For this report I calculated the elastic constant C44 and transverse speed of sound of 9 crystals of space group P-43m that contain germanium with GFN1-xTB, using tblite, and the results are collected in the table.

| crystal | C44 (GPa) | transverse speed of sound (km/s) |
|---|---|---|
| GeC7 | 318 | 7.8 |
| Ge7Sn | 35 | 2.4 |
| SiGe7 | 41 | 2.7 |
| Si3Ge5 | 46 | 3.1 |
| TaSi3Ge4 | 23 | 1.9 |
| Si3Ge4Sn | 38 | 2.7 |
| Ge3C5 | 165 | 5.1 |
| Ge7C | 41 | 2.7 |
| Ge5Sn3 | 29 | 2.1 |

I found the highest transverse speed of sound for GeC7, at 7.8 km/s, while the lowest belongs to TaSi3Ge4, at 1.9 km/s. When I compared the transverse speed of sound with the elastic constant C44, a higher transverse speed of sound was most of the time linked to a higher elastic constant C44. The 3 crystals that contain carbon have a mean transverse speed of sound of 5.2 km/s, while the others have a mean of 2.5 km/s.